### Computed degree of spin polarisation near the Fermi level, density of states near the Fermi level and maximum atomic spin moment of crystals that contain antimony

The table below lists the degree of spin polarisation near the Fermi level, density of states near the Fermi level and maximum atomic spin moment of 7 crystals that contain antimony. All values were calculated with r2SCAN+rVV10 in VASP. Before these calculations, the structures were relaxed with rev-vdW-DF2.

```
crystal    structure  degree of spin polarisation (%)  DOS within 0.2 eV of the Fermi level (states/eV per atom)  max. spin moment of an atom (μB)
MnNiSb2S6         C2                            31.93                                                        0.3                               3.0
CrSbCl          P3m1                            58.64                                                        0.5                               3.7
CoRuSb2O6       P4mm                            60.76                                                        0.5                               2.7
CoIrSb2O6       P4mm                            66.22                                                        0.3                               2.7
Cr2SbIBr2       Pmm2                            80.05                                                        0.3                               3.7
VGe2SbTe5       P3m1                            84.62                                                        0.4                               2.3
VGe2SbSe5       P3m1                            91.35                                                        0.3                               2.2
```

Where the degree of spin polarisation near the Fermi level is higher, the maximum atomic spin moment is usually smaller. Compare Cr2SbIBr2 with CoRuSb2O6. The degree of spin polarisation near the Fermi level is 80.05 % for Cr2SbIBr2 and 60.76 % for CoRuSb2O6. The maximum atomic spin moment, however, is 3.7 μB for Cr2SbIBr2 and 2.7 μB for CoRuSb2O6, so it is larger for Cr2SbIBr2.